The following table reports calculated mean nearest-neighbour distance, minimum optical phonon frequency, formation energy and minimum direct gap for 7 crystals that contain silver. The calculations were made with r2SCAN+D3(BJ), and the unnamed code was used throughout.

| crystal | mean nearest-neighbour distance (Å) | min. optical phonon at Γ (cm⁻¹) | formation energy (eV/atom) | minimum direct gap (eV) |
|---|---|---|---|---|
| AlAgO2 (P3m1) | 1.968 | −42 | −2.15 | 2.4 |
| AlAgS2 (P3m1) | 2.399 | 39 | −0.91 | 2.4 |
| AlAgSeS (R3m) | 2.309 | 42 | −0.67 | 0.2 |
| ZnAg2SiS4 (Pmn2_1) | 2.243 | 34 | −0.65 | 1.9 |
| AlAgSe2 (P3m1) | 2.535 | 46 | −0.64 | 1.6 |
| AgNO2 (Imm2) | 1.503 | 38 | −0.15 | 1.9 |
| Ag2C2SN2O (Pm) | 1.477 | 25 | −0.01 | 2.7 |

- The minimum direct gap ranges from 0.2 eV for AlAgSeS to 2.7 eV for Ag2C2SN2O.
- As a rule, the minimum direct gap and the minimum optical phonon frequency move in opposite directions in this table, although individual crystals may depart from this.
- An exception is found in AlAgS2 and ZnAg2SiS4. The minimum direct gap of AlAgS2 is larger (2.4 eV against 1.9 eV), but its minimum optical phonon frequency, at 39 cm⁻¹, is higher than that of ZnAg2SiS4, at 34 cm⁻¹.

Negative values in the phonon table are to be read as imaginary frequencies, and their presence shows that the structure, in this form, is not stable.